### Crystals of space group P-3m1: density, formation energy and volume per atom

For 8 crystals of space group P-3m1, the density, formation energy and volume per atom were calculated with MS1 in VASP 6.6.1 and collected in the table below. The mean atomic mass came from the formula alone and needed no calculation.

```
crystal	density (g/cm³)	mean atomic mass (u)	formation energy (eV/atom)	volume per atom (Å³)
Bi2O3	10.004	93	-1.065	15.5
ZrNbC2	7.164	52	-0.715	12.1
SrAg2Se2	6.145	92	-0.895	24.9
SrAg2S2	5.414	73	-0.910	22.5
Y2O3	5.490	45	-3.705	13.7
ZrTaC2	10.274	74	-0.714	12.0
Mg2TaO3	7.887	46	-2.324	9.7
SrAg2Te2	6.374	112	-0.782	29.1
```

The table showed a tendency for crystals of higher mean atomic mass to have a larger volume per atom. Compared with Y2O3, ZrTaC2 had a higher mean atomic mass, 74 u against 45 u, but a smaller volume per atom, 12.0 Å³ against 13.7 Å³, contrary to the tendency. Taken separately, the 3 crystals that contain strontium averaged 25.5 Å³ in volume per atom, while the others averaged 12.6 Å³. Bi2O3 and SrAg2Se2 had nearly the same mean atomic mass, 93 u and 92 u, but clearly different values of volume per atom, 15.5 Å³ and 24.9 Å³.